Computed effective electron mass and minimum direct gap for crystals that contain lithium

Listed here are effective electron mass and minimum direct gap for 6 crystals that contain lithium. The values were obtained from calculations with r2SCAN+D3(BJ) in GPAW 26.7.0. Structural relaxation had been carried out separately, with PBEsol, prior to these calculations. The mean atomic mass is derived from the chemical formula rather than from the calculations.

```
crystal    structure  mean atomic mass (u)  electron mass (mₑ)  minimum direct gap (eV)
LiAlO2          R-3m                 16.48                0.52                     7.52
LiMgAlF6        P312                 19.14                0.57                     8.83
LiZnAlF6        P312                 23.70                0.58                     7.16
Li2TeO4         Cmcm                 29.35                0.58                     2.73
Li2ZnSnS4      I-42m                 40.78                0.29                     2.29
Li2CuBr3       P-3m1                 52.86                0.33                     2.70
```

In general, the mean atomic mass is lower where the minimum direct gap is larger. Not all crystals follow this pattern. For LiMgAlF6, the minimum direct gap is 8.83 eV and thus larger than the 7.52 eV of LiAlO2, while the mean atomic mass of LiMgAlF6 (19.14 u) is higher than that of LiAlO2 (16.48 u).